Longitudinal speed of sound, minimum optical phonon frequency and formation energy across crystals that contain ruthenium

The following table collects calculated values of the longitudinal speed of sound, minimum optical phonon frequency and formation energy for 12 crystals that contain ruthenium. Each value was obtained with PBEsol, as implemented in CP2K 2026.2.

| crystal | structure | longitudinal speed of sound (km/s) | min. optical phonon at Γ (cm⁻¹) | formation energy (eV/atom) |
|---|---|---|---|---|
| CaRu4Sb12 | Im-3 | 4.459 | 26.96 | −0.1976 |
| RuWN2 | P3m1 | 5.930 | 86.63 | −0.0364 |
| TaNbRu2 | P4/mmm | 5.474 | 113.74 | −0.2742 |
| TaCoIrRu | Pmmm | 5.718 | 125.31 | −0.3847 |
| LiCrRu2 | Heusler | 6.199 | 128.67 | 0.1421 |
| RhRu3 | P-6m2 | 6.848 | 131.50 | −0.0064 |
| Ba2TiRuO6 | Fm-3m | 6.938 | 137.41 | −2.5533 |
| NbCoIrRu | Pmmm | 6.173 | 145.16 | −0.2891 |
| Al2RhRu | P4/mmm | 6.807 | 145.17 | −0.8354 |
| NbCo2Ru | P4/mmm | 6.707 | 163.10 | −0.1509 |
| Al2CoRu | P4/mmm | 7.029 | 183.38 | −0.5598 |
| Al2Ru | I4/mmm | 7.438 | 254.44 | −0.6477 |

The longitudinal speed of sound ranges from 4.459 km/s for CaRu4Sb12 to 7.438 km/s for Al2Ru. Crystals with a higher minimum optical phonon frequency tend to have a higher longitudinal speed of sound as well.

NbCo2Ru and Ba2TiRuO6 run against this tendency. NbCo2Ru has the higher minimum optical phonon frequency (163.10 cm⁻¹ against 137.41 cm⁻¹), yet its longitudinal speed of sound is lower (6.707 km/s against 6.938 km/s). NbCoIrRu and RhRu3 likewise do not follow the tendency. With 145.16 cm⁻¹, NbCoIrRu has a higher minimum optical phonon frequency than RhRu3, which reaches 131.50 cm⁻¹. The longitudinal speed of sound of NbCoIrRu is nonetheless lower, at 6.173 km/s against 6.848 km/s. The mean longitudinal speed of sound is 7.091 km/s for the 3 crystals that contain aluminium. It is 6.050 km/s for all other crystals in the table.